### Films with (0001) faces that contain nitrogen: electron affinity and surface energy

This table lists 8 films with (0001) faces that contain nitrogen with their electron affinity and surface energy. All values were calculated with PBEsol in Quantum ESPRESSO.

| crystal | crystal structure | film | electron affinity (eV) | surface energy (J/m²) |
|---|---|---|---|---|
| Sn3N4(0001) | P6_3/m | 8.6 Å | 5.74 | 1.7 |
| Ge3N4(0001) | P6_3/m | 6.2 Å | 5.04 | 2.1 |
| Ga3NO3(0001) | P6_3/m | 4.7 Å | 4.65 | 1.2 |
| Si3N4(0001) | P6_3/m | 7.3 Å | 3.95 | 2.9 |
| Sr3AlN3(0001) | P6_3/m | 8.0 Å | 2.81 | 0.6 |
| Sr3GaN3(0001) | P6_3/m | 10.7 Å | 2.80 | 0.6 |
| Ba3GaN3(0001) | P6_3/m | 11.4 Å | 2.25 | 0.4 |
| Sr3CrN3(0001) | P6_3/m | 5.2 Å | 1.88 | 0.7 |

Crystals with a higher surface energy mostly have a larger electron affinity as well, though the rule does not hold for every pair. Against this tendency, Si3N4(0001) has a higher surface energy than Sn3N4(0001) (2.9 J/m² against 1.7 J/m²) but a smaller electron affinity (3.95 eV against 5.74 eV).